**Summary of work function and surface energy for films that contain copper**

The table below lists the work function and surface energy of 8 films that contain copper, as calculated with PBEsol in GPAW 26.7.0.

\begin{tabular}{lrrrr}
\hline
crystal & crystal structure & film & work function (eV) & surface energy (J/m²) \\
\hline
CoCuSi2(010) & Pmc2\_1 & 5.6 Å & 4.149 & 1.848 \\
ScHfCu2(110) & P4/mmm & 6.8 Å & 3.794 & 1.683 \\
CuP2(001) & P2\_1/c & 3.4 Å & 5.274 & 1.047 \\
CuRuBC(010) & Amm2 & 5.3 Å & 5.062 & 2.010 \\
CoNiCu(100) & C2/m & 6.1 Å & 5.267 & 2.609 \\
CoCu(100) & C2/m & 8.1 Å & 5.001 & 2.041 \\
MgCuBi(110) & half-Heusler & 6.7 Å & 4.202 & 0.753 \\
Cu2SeBr(11-20) & R3m & 7.7 Å & 5.318 & 0.314 \\
\hline
\end{tabular}

Comparing surface energy with work function across the table does not reveal a consistent trend.